We used VASP with HSE06 to calculate the minimum direct gaps of 14 crystals of three elements. The table shows what came out. For the crystal structures we relied on a previous relaxation done with PBE. Only the mean atomic mass is not a calculated result here. It follows from the formula alone.

| crystal | mean atomic mass (u) | minimum direct gap (eV) |
|---|---|---|
| HfZnF6 (Fm-3m) | 44.73 | 8.93 |
| CsCdF3 (cubic perovskite) | 60.46 | 6.34 |
| K4NaCl5 (C2/m) | 35.66 | 6.34 |
| TiSi2O6 (C222) | 22.23 | 5.95 |
| LuScO3 (P3m1) | 53.58 | 5.61 |
| ScBiO3 (R3c) | 60.39 | 4.36 |
| GaBiO3 (R-3c) | 65.34 | 3.53 |
| TaAsO4 (Cmcm) | 53.31 | 2.91 |
| Si3Sn2C5 (P3m1) | 38.17 | 2.88 |
| CdPbSe2 (P3m1) | 119.39 | 2.31 |
| Y2MgTe4 (P-6m2) | 101.79 | 1.76 |
| Al4GaSb5 (R3m) | 78.65 | 1.26 |
| NaLiTe2 (P6_3/mmc) | 71.28 | 0.62 |
| Sn5Se2S3 (Imm2) | 84.77 | 0.31 |

The largest minimum direct gap we found belongs to HfZnF6, at 8.93 eV. The smallest belongs to Sn5Se2S3, at 0.31 eV. Crystals with a larger minimum direct gap mostly have a lower mean atomic mass. One case that goes against this is CsCdF3 compared with Si3Sn2C5. With a minimum direct gap of 6.34 eV against 2.88 eV, CsCdF3 has the larger minimum direct gap, but its mean atomic mass of 60.46 u is higher than the 38.17 u of Si3Sn2C5. HfZnF6 and TiSi2O6 also break the pattern: HfZnF6 has the larger minimum direct gap (8.93 eV against 5.95 eV), yet its mean atomic mass of 44.73 u is higher than the 22.23 u of TiSi2O6.